**Maximum zone-centre phonon frequency without LO shift, formation energy and volume per atom of crystals of space group I-4**

The table below holds maximum zone-centre phonon frequency without LO shift, formation energy and volume per atom for 10 crystals of space group I-4. All values were calculated with SevenNet-l3i5 using SevenNet.

```
crystal     max. phonon at Γ, no LO shift (cm⁻¹)  formation energy (eV/atom)  volume per atom (Å³)
MgCdPb2Sb4                                 222.7                       -0.03                 38.55
MgCdPb2As4                                 232.6                       -0.07                 30.51
MgCdPb2P4                                  295.9                        0.00                 28.03
AlAu2BSe4                                  475.9                       -0.19                 22.40
MgCdPb2N4                                  490.7                        0.37                 16.59
Na2AlBSe4                                  598.1                       -0.78                 24.04
BaSrSnPbO6                                 620.3                       -1.93                 15.10
LiScZrHfO6                                 820.7                       -3.02                 12.65
YNbSi2O8                                   831.9                       -2.80                 10.27
GeCO4                                      943.7                       -1.28                 11.45
```

In most rows a higher maximum zone-centre phonon frequency without LO shift goes with a smaller volume per atom. Counterexample: maximum zone-centre phonon frequency without LO shift of Na2AlBSe4 is higher than that of AlAu2BSe4 (598.1 cm⁻¹, 475.9 cm⁻¹), yet the volume per atom of Na2AlBSe4 is larger (24.04 Å³, 22.40 Å³). Averaged over the 4 crystals that contain oxygen, the maximum zone-centre phonon frequency without LO shift is 804.1 cm⁻¹. Over the rest it is 386.0 cm⁻¹.